## Crystals of space group P3m1, elastic constant C33, Poisson's ratio and volume per atom

10 crystals of space group P3m1, elastic constant C33, Poisson's ratio and volume per atom. All values calculated with PET-OMat-S in UPET 0.3.1.

```
crystal      C33 (GPa)  Poisson's ratio  volume per atom (Å³)
AuPdSn2          124.1             0.41                  22.2
Co3Ni4Ge4        261.2             0.36                  12.4
CdHgSeS           79.6             0.36                  28.4
Ca2MgCdO4        174.8             0.35                  15.4
Zn3Cd3SeS5       108.0             0.32                  23.7
Co5CuPt2         315.4             0.30                  12.5
Mg4TiSiO8        299.7             0.30                  11.2
AlGaBi2           74.8             0.27                  33.8
Al2GaSbP2        135.2             0.26                  23.6
Al3Ga3SbAs5      124.9             0.24                  24.7
```

As a tendency, elastic constant C33 is lower in crystals whose volume per atom is larger. The tendency does not hold for Co5CuPt2 and Co3Ni4Ge4. Although the volume per atom of Co5CuPt2 (12.5 Å³) is larger than that of Co3Ni4Ge4 (12.4 Å³), its elastic constant C33 (315.4 GPa) is higher than that of Co3Ni4Ge4 (261.2 GPa).